The following table contains calculated bulk modulus and elastic constant C33 for 18 crystals that contain tellurium. The calculations used PET-OMAD-S as implemented in UPET 0.3.1.

```
crystal        structure  bulk modulus (GPa)  C33 (GPa)
KLiCdTe2           I-4m2                19.6         35
Na2CdSnTe4         I-42m                22.5         52
InTlTe2           I4/mcm                23.7         54
Li2CdSiTe4           I-4                27.0         37
In2HgTe4           I-42m                27.6         39
ZrSn3Te8            R-3m                28.3         37
KCuTe           P6_3/mmc                31.0         34
Mg2Zn2CdTe5        I-4m2                40.1         55
Mg6HgTe7             R3m                40.1         56
GeSnTeS              R3m                40.5         45
NbGaTe2            P-3m1                42.0         53
CdAg2GeTe4         I-42m                45.0         57
Cd4Hg4Te3Se4S        R3m                46.0         71
Hg4TeSe2S           P3m1                47.7         80
CdTe           NiAs type                52.5         74
Cd8TeSe4S3           R3m                52.6         80
ZnHgTeS              R3m                52.7         92
GaCu2BTe4            I-4                63.7         88
```

The highest and lowest values of the bulk modulus are those of GaCu2BTe4 (63.7 GPa) and KLiCdTe2 (19.6 GPa). The bulk modulus and the elastic constant C33 tend to increase together across the table. Although KCuTe has a higher bulk modulus than Na2CdSnTe4 (31.0 GPa and 22.5 GPa), its elastic constant C33 of 34 GPa is lower than the 52 GPa of Na2CdSnTe4. In addition, ZrSn3Te8 has a higher bulk modulus than InTlTe2 (28.3 GPa and 23.7 GPa, respectively) but a lower elastic constant C33 (37 GPa and 54 GPa, respectively), which constitutes a further exception.